## Maximum zone-centre phonon frequency without LO shift, Fermi velocity and density of states near the Fermi level of crystals with the rock-salt structure

We have now calculated the maximum zone-centre phonon frequency without LO shift, Fermi velocity and density of states near the Fermi level for 19 crystals with the rock-salt structure, using LDA in GPAW, and the results are collected in the table.

```
crystal  max. phonon at Γ, no LO shift (cm⁻¹)  mean Fermi velocity (×10⁵ m/s)  DOS within 0.2 eV of the Fermi level (states/eV per atom)
CrC                                     491.0                            3.29                                                       1.01
TiGe                                    309.6                            3.65                                                       0.31
TiAs                                    287.2                            4.57                                                       0.72
ZrGe                                    256.9                            4.76                                                       0.25
VC                                      577.5                            4.87                                                       0.53
NbGe                                    271.4                            4.95                                                       0.72
ScGe                                    257.7                            5.30                                                       0.83
TiC                                     551.7                            5.51                                                       0.15
ZrC                                     446.1                            5.62                                                       0.15
TaGe                                    248.7                            6.04                                                       0.60
CdTe                                     91.5                            6.25                                                       0.44
LaTe                                    160.9                            6.51                                                       0.68
ZnTe                                     89.8                            7.03                                                       0.48
TiN                                     551.9                            7.41                                                       0.40
ZrAs                                    246.6                            7.48                                                       0.48
AlAs                                    195.4                            7.58                                                       0.39
TaO                                     181.3                            8.29                                                       0.63
GeSn                                    139.8                           13.57                                                       0.52
GeAs                                     72.3                           14.70                                                       0.34
```

Where the maximum zone-centre phonon frequency without LO shift is higher, the Fermi velocity is usually lower. TiN and ZrGe go against this. The maximum zone-centre phonon frequency without LO shift of TiN is higher (551.9 cm⁻¹ versus 256.9 cm⁻¹), but its Fermi velocity, 7.41 ×10⁵ m/s, is higher than the 4.76 ×10⁵ m/s of ZrGe.